### Calculated outward shift of the neighbours, maximum shift of a host atom and defect formation energy of point defects in crystals that contain tungsten

The table below lists the outward shift of the neighbours, maximum shift of a host atom and defect formation energy of 12 point defects in crystals that contain tungsten, as calculated with rev-vdW-DF2 in VASP.

```
crystal,crystal structure,defect,mean outward shift of neighbours (Å),max. shift of a host atom (Å),defect formation energy (eV)
W4Te7Se,Pm,"Se-on-Te antisite (site 4 of 7), cell of 24 atoms",-0.044,0.06,-0.672
WMoO6,Pm,"W-on-Mo antisite, cell of 32 atoms",0.007,0.03,-0.503
WMoSe4,C2/m,"Mo-on-W antisite, cell of 24 atoms",-0.002,0.01,-0.390
WMoTe3Se,P3m1,"Te vacancy (site 2 of 3), cell of 23 atoms",-0.088,0.11,2.634
WMo3Te8,Pmm2,"Mo vacancy (site 3 of 3), cell of 23 atoms",-0.077,0.25,3.034
NbW2MoSe8,Pmm2,"Se vacancy (next to 1 Mo and 2 W), cell of 23 atoms",-0.048,0.07,3.285
NbWTe2Se2,P3m1,"Te-on-Nb antisite, cell of 24 atoms",0.236,0.49,3.453
W2TeSe3,P3m1,"Te-on-W antisite (next to 3 Se and 3 Te), cell of 24 atoms",0.241,0.53,3.805
W2TeSe2S,P3m1,"Se-on-W antisite (next to 3 S and 3 Se), cell of 24 atoms",0.099,0.19,4.686
W4Te3Se5,Pm,"W-on-Te antisite (site 2 of 3), cell of 24 atoms",-0.217,0.27,4.907
W2Se3S,P3m1,"W-on-Se antisite (site 1 of 3), cell of 24 atoms",-0.095,0.10,5.848
WS2,P6_3/mmc,"S-on-W antisite, cell of 24 atoms",0.025,0.07,7.146
```

No consistent connection between the maximum shift of a host atom and the outward shift of the neighbours can be discerned in these data. Of the crystals in the table, the Te-on-W antisite in W2TeSe3 has the largest outward shift of the neighbours, at 0.241 Å, and the W-on-Te antisite in W4Te3Se5 the smallest, at -0.217 Å. Here the defects are neutral, and the atoms added or removed are exchanged with the pure elements.